Values for minimum optical phonon frequency, volume per atom, Fermi velocity and density of states near the Fermi level of 7 crystals that contain phosphorus come from PBEsol calculations run in VASP.

```
crystal              min. optical phonon at Γ (cm⁻¹)  volume per atom (Å³)  mean Fermi velocity (×10⁵ m/s)  DOS within 0.2 eV of the Fermi level (states/eV per atom)
B2PN (R-3m)                                  -659.51                 7.612                            10.1                                                        0.2
Ni3P (Cu3Au type)                             139.70                10.268                             2.3                                                        1.0
FeP (NiAs type)                               153.87                11.538                             3.1                                                        0.9
Pt2P (antifluorite)                           125.79                15.392                             3.8                                                        0.9
HfP2 (P6/mmm)                                 108.15                15.597                             7.2                                                        0.6
TiInP2 (P4/mmm)                               -75.90                17.998                             5.2                                                        0.5
AlP (P6_3/mmc)                               -245.50                19.417                             4.4                                                        0.2
```

Crystals with a higher Fermi velocity mostly have a lower minimum optical phonon frequency. HfP2 breaks the pattern relative to AlP, with a higher Fermi velocity (7.2 ×10⁵ m/s vs 4.4 ×10⁵ m/s) but a higher minimum optical phonon frequency (108.15 cm⁻¹ vs -245.50 cm⁻¹). At 10.1 ×10⁵ m/s, the Fermi velocity of B2PN is the highest here. The Fermi velocity of Ni3P, 2.3 ×10⁵ m/s, is the lowest. Where the table lists a negative frequency, read it as imaginary. The structure is then not stable in this form.